Computed with PET-MAD-S 1.6 (UPET): bulk modulus and formation energy for 14 crystals of space group P-3m1.

| crystal | bulk modulus (GPa) | formation energy (eV/atom) |
|---|---|---|
| SrAl2GaSi | 54.30 | −0.284 |
| Ru3WN4 | 208.55 | 0.258 |
| HfMo3N4 | 296.64 | −0.735 |
| Ba3SeS2 | 43.11 | −2.458 |
| TaMo2N3 | 291.41 | −0.706 |
| Pb3Se2S | 50.31 | −0.690 |
| Zr3CN2 | 215.39 | −1.719 |
| La2Al3Ga3Pd2Pt2 | 103.15 | −0.934 |
| CuAu2Sn3 | 81.00 | −0.086 |
| Nb3CN2 | 243.21 | −1.001 |
| HfNbP2 | 154.70 | −1.155 |
| KTiS2 | 61.06 | −1.589 |
| AgAuPd6Sn4 | 116.98 | −0.394 |
| BaCd2As2 | 48.13 | −0.818 |

Ru3WN4 tops the table in formation energy with 0.258 eV/atom, while Ba3SeS2 sits at the bottom with −2.458 eV/atom. In this set, the bulk modulus shows no clear trend with the formation energy. Split the table: the 3 crystals that contain sulfur average −1.579 eV/atom in formation energy, the others −0.689 eV/atom.